We compute the shear modulus, transverse speed of sound and net spin moment per atom of 6 crystals of the Cu3Au type that contain nickel with PBEsol, using Quantum ESPRESSO 7.5, and collect the results in the table. The column for mean atomic mass follows directly from each formula and involves no calculation of the crystal.

| crystal | mean atomic mass (u) | shear modulus (GPa) | transverse speed of sound (km/s) | net moment per atom (μB) |
|---|---|---|---|---|
| Co3Ni | 59 | 120 | 3.573 | 1.40 |
| FeNi3 | 58 | 110 | 3.489 | 1.19 |
| Ni3Pt | 93 | 105 | 2.817 | 0.63 |
| Ni3Pd | 71 | 95 | 3.054 | 0.60 |
| NiIr3 | 159 | 173 | 2.961 | 0.40 |
| ZnNi3 | 60 | 76 | 2.866 | 0.32 |

The table places Co3Ni at the top in net spin moment per atom, with 1.40 μB, and ZnNi3 at the bottom, with 0.32 μB. Crystals with a higher transverse speed of sound mostly have a larger net spin moment per atom as well. NiIr3 and Ni3Pt run against this tendency: NiIr3 has the higher transverse speed of sound of the two (2.961 km/s against 2.817 km/s), yet its net spin moment per atom, 0.40 μB, is smaller than that of Ni3Pt, 0.63 μB.